# Mean nearest-neighbour distance and minimum direct gap of crystals of four elements

The table below lists the mean nearest-neighbour distance and minimum direct gap of 14 crystals of four elements, all calculated with PBEsol in GPAW 26.7.0.

```
crystal             mean nearest-neighbour distance (Å)  minimum direct gap (eV)
YSc3AlN5 (Cm)                                     2.166                     1.09
ScTaPb2O6 (P4/mmm)                                2.137                     1.95
LaAgNCl (R3m)                                     2.583                     2.25
LuScAl2O6 (P2_1/c)                                1.870                     3.04
LiGa2AgS4 (I-42m)                                 2.345                     1.47
ZnCdC2O6 (R-3)                                    1.472                     4.09
BeCdSi2As4 (I-4)                                  2.346                     1.15
Sc2GaInS6 (P-6m2)                                 2.487                     0.16
GaIn2BAs4 (I-4)                                   2.281                     0.46
KAs4BrO6 (P6/mmm)                                 2.076                     3.17
Rb2GaAuF6 (Fm-3m)                                 2.212                     0.53
SiGeSn2O8 (P3)                                    1.732                     2.74
Na2TiMoO6 (R3)                                    1.938                     2.04
HfTi2SnO8 (P2)                                    1.949                     3.17
```

Minimum direct gap runs from 0.16 eV for Sc2GaInS6 up to 4.09 eV for ZnCdC2O6. Mean nearest-neighbour distance and minimum direct gap broadly run against each other here: a larger mean nearest-neighbour distance usually comes with a smaller minimum direct gap. Compare LaAgNCl and YSc3AlN5. Although LaAgNCl has the larger mean nearest-neighbour distance (2.583 Å, with 2.166 Å for YSc3AlN5), its minimum direct gap is larger, at 2.25 eV against 1.09 eV. Likewise for KAs4BrO6 and SiGeSn2O8, where KAs4BrO6 has the larger mean nearest-neighbour distance of the two at 2.076 Å (against 1.732 Å for SiGeSn2O8) but a minimum direct gap of 3.17 eV, which is larger than the 2.74 eV found for SiGeSn2O8. Taking only the 7 crystals that contain oxygen gives a mean minimum direct gap of 2.89 eV. The rest of the table gives 1.02 eV.

Whether every crystal here can actually be made is not something these calculations tell us. Some are known only on paper.